A comparison of density and volume per atom among crystals that contain phosphorus

This screening covered 10 crystals that contain phosphorus. Their density and volume per atom were computed with PBEsol in VASP 6.6.1 and are collected in the table. The mean atomic mass depends only on the formula, so it is not a result of the calculations. Some of the crystals considered here exist only on paper, and calculations like these do not show which of them can be made.

\begin{tabular}{lrrr}
\hline
crystal & mean atomic mass (u) & density (g/cm³) & volume per atom (Å³) \\
\hline
InBiP2 (Cm) & 96.44 & 6.44 & 24.9 \\
GaInAsP (Cm) & 72.61 & 5.04 & 23.9 \\
AlGaIn4P6 (P1) & 61.82 & 4.36 & 23.6 \\
GaIn2P3 (Cmcm) & 65.38 & 4.74 & 22.9 \\
MgAs3P (Pc) & 56.01 & 4.20 & 22.1 \\
Al3Ga5As4P4 (R3m) & 53.32 & 4.12 & 21.5 \\
AlSb2P2N (P3m1) & 57.74 & 4.58 & 20.9 \\
Ga2PN (Pm) & 46.11 & 4.96 & 15.4 \\
AlGaPN (Pmn2\_1) & 35.42 & 3.88 & 15.1 \\
NiP4C3 (I-42m) & 27.33 & 4.05 & 11.2 \\
\hline
\end{tabular}

Crystals with a larger volume per atom tend to have a higher mean atomic mass as well, though not without exceptions. Compare AlGaIn4P6 and GaIn2P3. The volume per atom of AlGaIn4P6 (23.6 Å³) is larger than that of GaIn2P3 (22.9 Å³), but the mean atomic mass of AlGaIn4P6 (61.82 u) is lower than that of GaIn2P3 (65.38 u). Of all the crystals in the table, InBiP2 has the largest volume per atom (24.9 Å³) and NiP4C3 has the smallest volume per atom (11.2 Å³).